### Computed volume per atom, transverse speed of sound and Poisson's ratio of crystals that contain rhodium

The table lists the volume per atom, transverse speed of sound and Poisson's ratio of 7 crystals that contain rhodium, which we calculate with r2SCAN in the unnamed plane-wave code.

\begin{tabular}{lrrr}
\hline
crystal & volume per atom (Å³) & transverse speed of sound (km/s) & Poisson's ratio \\
\hline
LaRh2 (cubic Laves) & 18.66 & 2.2 & 0.351 \\
TaRhRu2 (P4/mmm) & 14.47 & 3.2 & 0.287 \\
PtRhIr2 (P4mm) & 14.36 & 2.9 & 0.275 \\
PtRhRu2 (P4mm) & 13.99 & 3.4 & 0.262 \\
GaRh5P (P4/mmm) & 13.93 & 2.9 & 0.335 \\
Al2RhIr (P4/mmm) & 13.30 & 3.2 & 0.291 \\
Al3NiPtRh (P4mm) & 13.13 & 2.8 & 0.341 \\
\hline
\end{tabular}

Where the transverse speed of sound is higher, the Poisson's ratio is usually lower. Al2RhIr and PtRhIr2 run against this tendency: Al2RhIr has the higher transverse speed of sound of the two (3.2 km/s against 2.9 km/s), yet its Poisson's ratio, 0.291, is higher than that of PtRhIr2, 0.275. The transverse speed of sound reaches its maximum for PtRhRu2 (3.4 km/s) and its minimum for LaRh2 (2.2 km/s).